# Carbon interstitials in crystals that contain carbon: density of states near the Fermi level and maximum shift of a host atom

Calculated values of density of states near the Fermi level and maximum shift of a host atom are given below for 16 carbon interstitials in crystals that contain carbon. All were obtained with r2SCAN using the unnamed plane-wave code.

\begin{tabular}{lrrrr}
\hline
crystal & crystal structure & defect & DOS within 0.4 eV of the Fermi level (states/eV per atom) & max. shift of a host atom (Å) \\
\hline
Si4GeSn2C5 & Cm & C interstitial, cell of 37 atoms & 0.10 & 0.644 \\
Si2GeSnC2 & I-4m2 & C interstitial, cell of 55 atoms & 0.10 & 0.688 \\
Si5C3 & P3m1 & C interstitial, cell of 33 atoms & 0.13 & 0.993 \\
ZrHf2C3 & P-3m1 & C interstitial, cell of 25 atoms & 0.15 & 0.306 \\
Ge3C & P2/m & C interstitial, cell of 33 atoms & 0.20 & 1.617 \\
Zr2CN & P4/mmm & C interstitial, cell of 33 atoms & 0.24 & 0.312 \\
Ti4C3N & Pm-3m & C interstitial, cell of 33 atoms & 0.25 & 0.430 \\
Nb5C2N3 & Cm & C interstitial, cell of 31 atoms & 0.26 & 0.159 \\
Ti3WC4 & R-3m & C interstitial, cell of 33 atoms & 0.27 & 0.479 \\
TaC & rock salt & C interstitial, cell of 33 atoms & 0.27 & 0.343 \\
HfNbW2C3 & R3m & C interstitial, cell of 29 atoms & 0.32 & 0.148 \\
Ti3Ta3Al2C4 & P3m1 & C interstitial, cell of 49 atoms & 0.33 & 0.172 \\
Zr2SnC & P6\_3/mmc & C interstitial, cell of 33 atoms & 0.35 & 0.649 \\
Nb10Si6C & P-31m & C interstitial, cell of 35 atoms & 0.46 & 0.130 \\
Ti7WC4 & R3m & C interstitial, cell of 25 atoms & 0.47 & 0.058 \\
Ti6Ga2C & P4/mmm & C interstitial, cell of 37 atoms & 0.82 & 0.145 \\
\hline
\end{tabular}

- Where the density of states near the Fermi level is higher, the maximum shift of a host atom is, as a rule, smaller.
- Against this trend, the maximum shift of a host atom of the C interstitial in Zr2SnC (0.649 Å) is larger than that of the C interstitial in ZrHf2C3 (0.306 Å), even though the density of states near the Fermi level of the C interstitial in Zr2SnC (0.35 states/eV per atom) is higher than that of the C interstitial in ZrHf2C3 (0.15 states/eV per atom).
- The mean density of states near the Fermi level amounts to 0.13 states/eV per atom among the 3 crystals that contain germanium and to 0.33 states/eV per atom among the rest.